Below are calculated values of the refractive index, birefringence and band gap for 6 crystals that contain nitrogen, obtained with LDA in Quantum ESPRESSO. The geometries used here come from earlier relaxations with r2SCAN. The mean atomic mass listed in the table is taken from the formula rather than from the calculations.

| crystal | structure | mean atomic mass (u) | long-wavelength refractive index | birefringence, extraordinary less ordinary index | band gap (eV) |
|---|---|---|---|---|---|
| HfGe2N4 | I-42d | 54 | 2.66 | -0.071 | 2.58 |
| CuSeCN | P6_3mc | 42 | 2.23 | 0.393 | 1.66 |
| GaN | wurtzite | 42 | 2.41 | 0.039 | 1.95 |
| Ge3N4 | I-43d | 39 | 2.39 | 0.000 | 1.93 |
| CuCSN | P6_3mc | 30 | 2.22 | 0.551 | 1.93 |
| AlN | zinc blende | 20 | 2.14 | 0.000 | 3.22 |

The birefringence tends to run against the band gap, being lower for most crystals whose band gap is larger. GaN and Ge3N4 run against this tendency. Although the band gap of GaN is larger, 1.95 eV as against 1.93 eV, its birefringence (0.039) is higher than that of Ge3N4 (0.000). Although the band gap is almost identical for GaN (1.95 eV) and CuCSN (1.93 eV), the birefringence is 0.039 for the former and 0.551 for the latter.